Using PBEsol as implemented in the unnamed code, we computed the minimum direct gap, maximum zone-centre phonon frequency without LO shift and mean nearest-neighbour distance of 14 crystals that contain zinc. The table below summarizes these values.

| crystal | minimum direct gap (eV) | max. phonon at Γ, no LO shift (cm⁻¹) | mean nearest-neighbour distance (Å) |
|---|---|---|---|
| ScZnGaO4 (R3m) | 2.4 | 647.2 | 1.96 |
| MgZnS2 (R3m) | 2.4 | 388.4 | 2.36 |
| ZnSiP2 (I-42d) | 1.2 | 482.7 | 2.28 |
| ZnTe (zinc blende) | 1.2 | 181.1 | 2.63 |
| Zn2GaPN4 (I-4) | 2.9 | 865.1 | 1.79 |
| MgZnSe2 (R3m) | 1.6 | 322.7 | 2.48 |
| ZnBeTeSe (Pmm2) | 1.4 | 487.8 | 2.37 |
| InGaZnO4 (R3m) | 1.2 | 625.8 | 1.98 |
| ZnSe (P6_3mc) | 1.2 | 244.8 | 2.44 |
| ZnS (R3m) | 2.1 | 337.9 | 2.32 |
| MgZn2O3 (P3m1) | 1.2 | 608.5 | 1.97 |
| CaZnC2O6 (R-3) | 5.0 | 1409.6 | 1.48 |
| ZnSnP2 (I-42d) | 0.8 | 350.2 | 2.40 |
| Mg2ZnCdO4 (P3m1) | 0.8 | 605.0 | 1.99 |

As a rule, though not without exceptions, a higher maximum zone-centre phonon frequency without LO shift goes along with a smaller mean nearest-neighbour distance in this set. Compare ZnBeTeSe with ZnS. The maximum zone-centre phonon frequency without LO shift is higher for ZnBeTeSe (487.8 cm⁻¹ against 337.9 cm⁻¹), but the mean nearest-neighbour distance of ZnBeTeSe is larger (2.37 Å against 2.32 Å). The values of the mean nearest-neighbour distance span from 1.48 Å, found for CaZnC2O6, to 2.63 Å, found for ZnTe.